**Calculated defect formation energy, maximum shift of a host atom and outward shift of the neighbours of carbon vacancies in crystals that contain carbon**

The table below lists defect formation energy, maximum shift of a host atom and outward shift of the neighbours for 9 carbon vacancies in crystals that contain carbon. All values were calculated at the PBEsol level with GPAW.

```
crystal     crystal structure                                                                                defect  defect formation energy (eV)  max. shift of a host atom (Å)  mean outward shift of neighbours (Å)
SiC                      Amm2      C vacancy (next to 2 C), +3% biaxial strain in the (001) plane, cell of 31 atoms                           1.9                           0.26                                  0.22
SnC                    P6_3mc                                             C vacancy (site 2 of 3), cell of 35 atoms                           2.1                           0.10                                 -0.10
Si4SnC5                   R3m                                             C vacancy (site 5 of 5), cell of 39 atoms                           3.4                           0.14                                  0.03
Ga3InC3                 P-6m2                                             C vacancy (5-fold site), cell of 27 atoms                          -0.2                           0.18                                  0.07
YCI                         –                                                    C vacancy, sheet, cell of 23 atoms                           0.4                           0.63                                 -0.63
Si3GeSn2C4                R3m                                             C vacancy (site 2 of 4), cell of 29 atoms                           1.0                           0.20                                 -0.02
SiC5                     P3m1  C vacancy (site 1 of 5), +0.75% biaxial strain in the (0001) plane, cell of 53 atoms                           0.6                           0.18                                  0.03
Si5Ge2C3                   C2                                             C vacancy (site 1 of 2), cell of 29 atoms                           2.2                           1.24                                 -0.18
Ge7C                    P-43m                                                           C vacancy, cell of 31 atoms                          -0.6                           0.21                                 -0.21
```

In these data the outward shift of the neighbours is not a useful indicator of the defect formation energy. The mean defect formation energy is 2.2 eV over the 3 crystals that contain tin and 0.7 eV over all other entries. Energies are for neutral defects, with the pure elements as the source and sink of exchanged atoms.